## Calculated bulk modulus, effective electron mass and shear modulus across crystals of space group P4/mmm that contain hydrogen

Below are 8 crystals of space group P4/mmm that contain hydrogen. For each one the table gives the bulk modulus, effective electron mass and shear modulus, as calculated with PBEsol in VASP 6.6.1.

```
crystal,bulk modulus (GPa),electron mass (mₑ),shear modulus (GPa)
K4HI3,12,0.38,6.40
Rb4HCl3,16,0.50,8.40
CsKH2,12,0.51,8.51
Na2HCl,25,0.43,16.16
K4HF3,28,0.64,16.28
YHF2,60,1.81,25.80
ScH2F,58,0.93,26.62
NaLiH2,29,0.45,27.27
```

There is a general tendency for the bulk modulus to be higher in crystals whose effective electron mass is larger. Counterexample: CsKH2, effective electron mass 0.51 mₑ, bulk modulus 12 GPa, against Na2HCl, effective electron mass 0.43 mₑ, bulk modulus 25 GPa. The effective electron mass is larger for CsKH2, the bulk modulus lower. Of all entries, YHF2 has the largest effective electron mass at 1.81 mₑ, and K4HI3 has the smallest effective electron mass at 0.38 mₑ.